## Calculated values of distance to the site's neighbours and change in volume per atom for point defects in crystals that contain indium

The distance to the site's neighbours and change in volume per atom of 19 point defects in crystals that contain indium were computed at the GFN1-xTB level with tblite 0.8.0. The table below gives the results.

```
crystal	crystal structure	defect	mean distance to neighbours (Å)	change in volume (%)
Al5InP6	C222	Te-doped, cell of 24 atoms	2.734	3.42
AlGaInP3	P3m1	Pb-doped, cell of 24 atoms	2.665	1.85
In5As2P2N	R3m	25% Se	2.661	1.61
Ga3InAs4	P-43m	Cd-doped, cell of 32 atoms	2.670	1.35
In6As5P	C222	Sn-doped, cell of 24 atoms	2.781	1.32
Al3In5AsP7	Cm	10% Pb	2.694	1.21
Al2InAsP2	P3m1	Te-doped, cell of 54 atoms	2.685	1.16
In4As3P	R3m	Se-doped, cell of 32 atoms	2.688	1.14
GaInP2	R3m	Cd-doped, cell of 28 atoms	2.628	0.56
AlGaInAs3	P3m1	Cd-doped, cell of 24 atoms	2.655	0.54
Ga5InAs3P3	Cm	11.1% S	2.530	0.40
In6SbAs2P3	P31m	S-doped, cell of 36 atoms	2.613	0.40
In4SbP3	P-43m	As-doped, cell of 32 atoms	2.645	0.35
InAs	I-4m2	6.25% S, −1% biaxial strain in the (001) plane	2.604	0.24
AlInP2	P3m1	Sn-doped, cell of 32 atoms	2.602	-0.11
YGa6InN8	P-42m	Si-doped, cell of 32 atoms	1.777	-0.29
In2AsP	P3m1	Ge-doped, cell of 36 atoms	2.407	-0.92
AlGa2In3P6	P31m	Si-doped, cell of 36 atoms	2.272	-1.00
In6AsP5	C222	Mg-doped, cell of 24 atoms	2.487	-1.28
```

The largest change in volume per atom in the table belonged to Te-doped Al5InP6 (3.42 %), the smallest to Mg-doped In6AsP5 (-1.28 %). The change in volume per atom mostly rose with the distance to the site's neighbours across the table.

Against this, Al3In5AsP7 with 10% Pb had a larger distance to the site's neighbours than Pb-doped AlGaInP3 (2.694 Å and 2.665 Å), while its change in volume per atom was smaller (1.21 % and 1.85 %). The distance to the site's neighbours hardly differed between Te-doped Al5InP6 (2.734 Å) and Al3In5AsP7 with 10% Pb (2.694 Å), while the change in volume per atom did: 3.42 % against 1.21 %.